Crystals with the rock-salt structure compared by static permittivity, maximum zone-centre phonon frequency without LO shift and density

For 13 crystals with the rock-salt structure, the static permittivity, maximum zone-centre phonon frequency without LO shift and density were computed at the PBE level with VASP 6.6.1. The table gives the results. No calculation was needed for the mean atomic mass, which follows from the formula.

```
crystal  mean atomic mass (u)  static relative permittivity  max. phonon at Γ, no LO shift (cm⁻¹)  density (g/cm³)
CdS                        72                          38.0                                121.26             5.77
KH                         20                           8.3                                438.10             1.44
RbBr                       83                           5.7                                 76.20             3.17
BaTe                      132                          13.2                                 88.56             4.99
YbS                       103                          12.0                                186.75             7.55
RbI                       106                           5.7                                 64.81             3.36
RbCl                       60                           5.7                                102.24             2.67
KCl                        37                           5.5                                126.36             1.91
BaS                        85                          14.9                                137.69             4.18
YbO                        95                          17.6                                239.74            11.83
NaF                        21                           5.4                                228.85             2.69
ZnO                        41                          30.3                                210.44             6.62
KI                         83                           5.9                                 87.96             2.97
```

The static permittivity is highest for CdS at 38.0 and lowest for NaF at 5.4. The static permittivity and the density tend to move together. Where the static permittivity is higher, the density is mostly higher too. An exception appears between KH (static permittivity 8.3, density 1.44 g/cm³) and RbBr (static permittivity 5.7, density 3.17 g/cm³). The static permittivity is higher for KH, but its density is lower. CdS and YbS do not follow the tendency either. CdS reaches the higher static permittivity of the two (38.0 against 12.0), yet its density (5.77 g/cm³) is lower than that of YbS (7.55 g/cm³). Averaged over the 3 crystals that contain sulfur, the static permittivity is 21.6. The remaining crystals average 10.3.